Table of surface energy, mean nearest-neighbour distance, ionisation energy and electron affinity for films that contain yttrium

The table lists the surface energy, mean nearest-neighbour distance, ionisation energy and electron affinity of 9 films that contain yttrium, all calculated with PBEsol in Quantum ESPRESSO.

```json
[
  {"crystal": "LaYO3(11-20)", "crystal structure": "P-3m1", "film": "7.6 Å", "surface energy (J/m²)": 1.2, "mean nearest-neighbour distance (Å)": 2.21, "ionisation energy (eV)": 4.13, "electron affinity (eV)": 1.4},
  {"crystal": "Y2Sc2InN5(110)", "crystal structure": "I4mm", "film": "9.4 Å", "surface energy (J/m²)": 1.0, "mean nearest-neighbour distance (Å)": 2.22, "ionisation energy (eV)": 3.47, "electron affinity (eV)": 2.6},
  {"crystal": "YN(001)", "crystal structure": "rock salt", "film": "7.3 Å", "surface energy (J/m²)": 1.1, "mean nearest-neighbour distance (Å)": 2.35, "ionisation energy (eV)": 3.22, "electron affinity (eV)": 3.0},
  {"crystal": "Ba2YNbO6(110)", "crystal structure": "Fm-3m", "film": "8.9 Å", "surface energy (J/m²)": 1.3, "mean nearest-neighbour distance (Å)": 2.15, "ionisation energy (eV)": 5.36, "electron affinity (eV)": 3.0},
  {"crystal": "YSc2N3(010)", "crystal structure": "Immm", "film": "9.3 Å", "surface energy (J/m²)": 1.2, "mean nearest-neighbour distance (Å)": 2.21, "ionisation energy (eV)": 3.36, "electron affinity (eV)": 3.3},
  {"crystal": "YSc4N5(001)", "crystal structure": "I4/m", "film": "9.1 Å", "surface energy (J/m²)": 1.2, "mean nearest-neighbour distance (Å)": 2.19, "ionisation energy (eV)": 3.42, "electron affinity (eV)": 3.4},
  {"crystal": "YCrO3(100)", "crystal structure": "Pnma", "film": "8.3 Å", "surface energy (J/m²)": 1.6, "mean nearest-neighbour distance (Å)": 1.98, "ionisation energy (eV)": 3.91, "electron affinity (eV)": 3.6},
  {"crystal": "YScIn2N4(010)", "crystal structure": "Cm", "film": "8.3 Å", "surface energy (J/m²)": 2.1, "mean nearest-neighbour distance (Å)": 2.17, "ionisation energy (eV)": 3.93, "electron affinity (eV)": 3.8},
  {"crystal": "YMnO3(100)", "crystal structure": "Pnma", "film": "5.6 Å", "surface energy (J/m²)": 1.1, "mean nearest-neighbour distance (Å)": 1.94, "ionisation energy (eV)": 5.00, "electron affinity (eV)": 4.0}
]
```

The ionisation energy ranges from 3.22 eV for YN(001) to 5.36 eV for Ba2YNbO6(110). The mean nearest-neighbour distance and the ionisation energy tend to move in opposite directions: a larger mean nearest-neighbour distance usually comes with a lower ionisation energy. Compare LaYO3(11-20) with YCrO3(100): a larger mean nearest-neighbour distance for LaYO3(11-20) (2.21 Å against 1.98 Å) comes with a higher ionisation energy (4.13 eV against 3.91 eV).